**Maximum gap near the Fermi level and maximum atomic spin moment calculated for point defects in crystals that contain oxygen**

This memo collects calculated maximum gap near the Fermi level and maximum atomic spin moment for 7 point defects in crystals that contain oxygen. The calculations were run with PBEsol in CP2K 2026.2. All calculations used structures that had been relaxed beforehand with LDA.

| crystal | crystal structure | defect | max. gap near the Fermi level (eV) | max. spin moment of an atom (μB) |
|---|---|---|---|---|
| ZrTiPb2O6 | P4mm | Bi-doped, cell of 40 atoms | 0.91 | 0.3 |
| MgO | P4_2/mnm | Fe-doped, cell of 32 atoms | 1.48 | 3.7 |
| LuScTiGeO6 | R3 | Hf-doped, cell of 40 atoms | 1.68 | 0.2 |
| Mg2NbAlO6 | R3 | Al vacancy, cell of 39 atoms | 3.48 | 0.4 |
| Al2O3 | C2/m | Zr-doped, cell of 30 atoms | 3.78 | 0.9 |
| ScAlO3 | R-3 | Al vacancy, cell of 39 atoms | 4.09 | 0.4 |
| SiO2 | P4_12_12 | B-doped, cell of 24 atoms | 6.74 | 0.3 |

The largest maximum atomic spin moment in the table belongs to Fe-doped MgO (3.7 μB), and the smallest belongs to Hf-doped LuScTiGeO6 (0.2 μB). The maximum gap near the Fermi level does not follow the maximum atomic spin moment in any clear way across this set.